Table of effective hole mass and band gap for crystals that contain oxygen

The effective hole mass and band gap in the following table are calculated values. They were obtained with optB88-vdW in SIESTA 5.4.2 for 8 crystals that contain oxygen. Note the two steps: the structures were relaxed with PBEsol, and the properties were calculated afterwards with a different method.

```json
[
  {"crystal": "Ba2MgHgO4", "structure": "P4/mmm", "hole mass (mₑ)": 1.716, "band gap (eV)": 0.87},
  {"crystal": "Ta3VO10", "structure": "Pm", "hole mass (mₑ)": 3.164, "band gap (eV)": 1.40},
  {"crystal": "ZrHf2Pb3O9", "structure": "P4mm", "hole mass (mₑ)": 0.596, "band gap (eV)": 2.24},
  {"crystal": "Ba2ScTaO6", "structure": "Pmm2", "hole mass (mₑ)": 1.661, "band gap (eV)": 1.14},
  {"crystal": "HfTi2SiO8", "structure": "P2/m", "hole mass (mₑ)": 1.855, "band gap (eV)": 1.68},
  {"crystal": "CaTi3Pb2O9", "structure": "P4mm", "hole mass (mₑ)": 0.697, "band gap (eV)": 1.89},
  {"crystal": "MgCrO4", "structure": "Cmcm", "hole mass (mₑ)": 2.042, "band gap (eV)": 2.38},
  {"crystal": "HfZnO3", "structure": "R3c", "hole mass (mₑ)": 2.442, "band gap (eV)": 3.82}
]
```

The band gap and the effective hole mass vary here without any evident relation to each other. The 3 crystals that contain hafnium have a mean band gap of 2.58 eV, the others one of 1.54 eV. The band gap ranges from 0.87 eV for Ba2MgHgO4 to 3.82 eV for HfZnO3.